# Calculated electron affinity and band gap of films that contain phosphorus

The table lists the electron affinity and band gap of 10 films that contain phosphorus, which we calculate with LAK in VASP. A relaxation with r2SCAN provides the crystal structures for these calculations.

| crystal | crystal structure | film | electron affinity (eV) | band gap (eV) |
|---|---|---|---|---|
| P3N5(100) | Imm2 | 3.9 Å | 4.963 | 0.2 |
| OsP2(010) | Pnnm | 11.8 Å | 4.784 | 0.8 |
| Al3GaInP5(11-20) | R3m | 5.9 Å | 4.819 | 1.0 |
| Sr3P4(010) | Fdd2 | 12.9 Å | 2.165 | 1.3 |
| B3P2N(100) | Imm2 | 6.0 Å | 4.424 | 1.5 |
| GaInP2(11-20) | P3m1 | 6.0 Å | 4.297 | 1.5 |
| GaP(110) | zinc blende | 9.6 Å | 4.148 | 1.6 |
| BaCd2P2(10-11) | P-3m1 | 3.4 Å | 2.438 | 1.6 |
| Ag3PS4(100) | Pmn2_1 | 3.8 Å | 3.403 | 2.1 |
| Al2PN(11-20) | P3m1 | 6.9 Å | 3.377 | 2.2 |

The band gap ranges from 0.2 eV for P3N5(100) to 2.2 eV for Al2PN(11-20). Crystals with a larger band gap mostly have a smaller electron affinity. The tendency does not hold for GaP(110) and Sr3P4(010). Although GaP(110) has the larger band gap of the two, 1.6 eV against 1.3 eV, its electron affinity of 4.148 eV is larger than the 2.165 eV of Sr3P4(010).